Below are 10 crystals that contain cadmium with their elastic constant C11 and elastic constant C44, calculated with CHGNet 0.3.0 using the chgnet package.

| crystal | structure | C11 (GPa) | C44 (GPa) |
|---|---|---|---|
| LiCd | Fd-3m | 28 | 13 |
| CdTe | zinc blende | 29 | 3 |
| Mg2Cd3Te5 | I-4m2 | 42 | 4 |
| HgCdSe2 | P-4m2 | 54 | 3 |
| Cd2SeS | P-4m2 | 55 | 14 |
| CaCdCo4O8 | F-43m | 100 | 36 |
| CdCo4CuO8 | F-43m | 106 | 22 |
| MgCd2CuO4 | R3m | 126 | 13 |
| MgZnCd2O4 | R3m | 133 | 17 |
| CdAl2O4 | spinel | 207 | 85 |

The elastic constant C11 mostly goes up with the elastic constant C44. LiCd and HgCdSe2 go against this. LiCd has the higher elastic constant C44 (13 GPa against 3 GPa), yet its elastic constant C11 is lower (28 GPa against 54 GPa).